For 12 films that contain sulfur, we calculated the electron affinity and minimum direct gap with PBE, running GPAW 26.7.0. Here is what came out.

```
crystal           crystal structure                     film  electron affinity (eV)  minimum direct gap (eV)
TiCu4S4(001)                  I-42m                   16.0 Å                    4.60                      1.5
CuSbS2(010)                    Pnma                    9.6 Å                    4.32                      1.0
GeSnTeS(11-20)                  R3m                    6.3 Å                    4.15                      0.9
Zn3S2O(10-10)                     –   10 Å, O at the surface                    4.08                      1.6
ZnCdSeS(11-20)                 P3m1                    6.1 Å                    3.94                      2.0
Zn2CdS3(100)                  I-4m2                    5.9 Å                    3.90                      2.0
WSBr(001)                     F-43m                   10.1 Å                    3.89                      0.7
ZnHgTeS(11-20)                  R3m                    4.3 Å                    3.89                      1.7
Na4SnS4(001)                P-42_1c                   14.0 Å                    3.86                      2.0
Zn3TeS2(10-10)                    –  10 Å, Te at the surface                    3.60                      0.8
Zn3Be3Se2S4(010)                 Cm                   16.8 Å                    3.34                      2.9
BaS2(010)                      C2/c                    7.2 Å                    2.41                      1.2
```

Knowing the electron affinity of a crystal in this table tells us little about its minimum direct gap. Compare ZnCdSeS(11-20) and WSBr(001). Their electron affinity values, 3.94 eV and 3.89 eV, are nearly equal, whereas their minimum direct gap values, 2.0 eV and 0.7 eV, are clearly apart.